Worked example: maximum gap near the Fermi level and defect formation energy of point defects in crystals that contain carbon

We start from 14 point defects in crystals that contain carbon. For each of them the table gives the maximum gap near the Fermi level and defect formation energy, calculated at the PBEsol level with Quantum ESPRESSO.

| crystal | crystal structure | defect | max. gap near the Fermi level (eV) | defect formation energy (eV) |
|---|---|---|---|---|
| Si5SnC6 | Pm | Si vacancy (site 3 of 5), cell of 23 atoms | 0.4 | 6.6 |
| KLaC4 | C2 | La vacancy, cell of 23 atoms | 2.1 | 5.7 |
| TiSi2C3 | P3m1 | Si vacancy (site 1 of 4), cell of 47 atoms | 0.6 | 5.6 |
| MgCO3 | R-3c | O vacancy, cell of 39 atoms | 3.3 | 5.2 |
| BC2N | P222_1 | N vacancy, −0.8% biaxial strain in the (010) plane, cell of 63 atoms | 1.1 | 5.0 |
| MgH4C4O4 | C2 | O vacancy (site 1 of 2), cell of 25 atoms | 2.4 | 4.9 |
| SiSnC2 | P3m1 | C-on-Si antisite (site 3 of 3), cell of 36 atoms | 0.6 | 4.9 |
| ZnCO3 | R-3c | C interstitial, cell of 41 atoms | 1.9 | 4.8 |
| CdCO3 | R-3c | O vacancy, cell of 29 atoms | 2.6 | 4.3 |
| SrMg2CS | P3m1 | S vacancy, cell of 29 atoms | 1.0 | 4.1 |
| GeC3 | P-4m2 | Li interstitial, cell of 33 atoms | 1.2 | 3.5 |
| SiC | wurtzite | Si-on-C antisite, cell of 48 atoms | 1.7 | 3.4 |
| HfSiC2 | P3m1 | C vacancy (site 3 of 6), cell of 35 atoms | 0.7 | 1.5 |
| CO2 | P4_12_12 | Li interstitial, cell of 25 atoms | 3.1 | 1.2 |

The maximum gap near the Fermi level ranges from 0.4 eV for the Si vacancy in Si5SnC6 to 3.3 eV for the O vacancy in MgCO3. In this table the defect formation energy and the maximum gap near the Fermi level show no clear relation to each other. The defects are neutral, and their energies are for atoms exchanged with the pure elements.